The table lists elastic constant C33 and elastic constant C11 for 8 crystals that contain nickel, calculated with SevenNet-0 in SevenNet 0.13.0.

\begin{tabular}{lrrr}
\hline
crystal & structure & C33 (GPa) & C11 (GPa) \\
\hline
Mn2Co3Ni3 & P4mm & 127.43 & 160 \\
Mn3Ni2PtSb3 & P3m1 & 135.42 & 134 \\
NiRuSn8 & I-4c2 & 85.27 & 88 \\
TaAlCoNi & P4mm & 253.79 & 218 \\
MnNi2Sb & P6\_3/mmc & 125.64 & 150 \\
Al4Ni2RhRu & R-3m & 269.25 & 246 \\
NiPd2RuGe2 & P4/nmm & 264.17 & 172 \\
CoNiSiGe & P4mm & 378.26 & 173 \\
\hline
\end{tabular}

Crystals with a higher elastic constant C33 mostly have a higher elastic constant C11 as well. Mn3Ni2PtSb3 and Mn2Co3Ni3 go against this tendency. Mn3Ni2PtSb3 has the higher elastic constant C33 (135.42 GPa against 127.43 GPa), yet its elastic constant C11 is lower: 134 GPa against 160 GPa. With elastic constant C33 of 269.25 GPa and 264.17 GPa, Al4Ni2RhRu and NiPd2RuGe2 are near twins in that respect. In elastic constant C11 they differ: 246 GPa and 172 GPa.